The table below lists the surface energy, ionisation energy and band gap of 9 films with (11-20) faces. All values were calculated with PBE in VASP.

| crystal | crystal structure | film | surface energy (J/m²) | ionisation energy (eV) | band gap (eV) |
|---|---|---|---|---|---|
| Rb2PdC2(11-20) | P-3m1 | 5.5 Å | 0.2 | 1.5 | 0.8 |
| Mg2Cd2TeSe3(11-20) | P3m1 | 4.4 Å | 0.2 | 6.0 | 2.5 |
| GaIn4Sb5(11-20) | R3m | 7.0 Å | 0.4 | 4.6 | 0.3 |
| CsRbI2(11-20) | R-3m | 5.4 Å | 0.1 | 5.4 | 3.7 |
| GaIn2As3(11-20) | P3m1 | 10.7 Å | 0.4 | 4.9 | 0.7 |
| Cd3TeSeS(11-20) | P3m1 | 6.6 Å | 0.2 | 5.6 | 1.5 |
| Zn2Cd2Te3Se(11-20) | R3m | 6.7 Å | 0.2 | 5.4 | 1.5 |
| Zn5TeSe2S2(11-20) | R3m | 6.1 Å | 0.3 | 5.7 | 2.1 |
| MnCdS2(11-20) | R3m | 4.1 Å | 0.3 | 4.8 | 0.6 |

Of all crystals in the table, CsRbI2(11-20) has the largest band gap, at 3.7 eV, and GaIn4Sb5(11-20) the smallest, at 0.3 eV. Crystals with a higher ionisation energy tend to have a larger band gap as well. Zn5TeSe2S2(11-20) and CsRbI2(11-20) go against this tendency: Zn5TeSe2S2(11-20) has the higher ionisation energy (5.7 eV against 5.4 eV), yet its band gap is smaller, 2.1 eV against 3.7 eV.